For 8 crystals of space group P-62m that contain arsenic I calculated the lattice parameter a and density with PBEsol, using SIESTA 5.4.2. The results are in the table.

```
crystal   a (Å)  density (g/cm³)
CoAs6Te2   7.71            6.615
Nb6As5P    5.86            7.803
Mo6As5P    5.74            8.593
MnRuAs     6.50            8.821
ZrRuAs     6.59            9.081
NiPdAs     6.96            9.719
Ta6As5P    5.84           12.210
PdReAs     7.38           13.847
```

The lattice parameter a ranged from 5.74 Å for Mo6As5P up to 7.71 Å for CoAs6Te2. There was no clear trend between the lattice parameter a and the density in this set.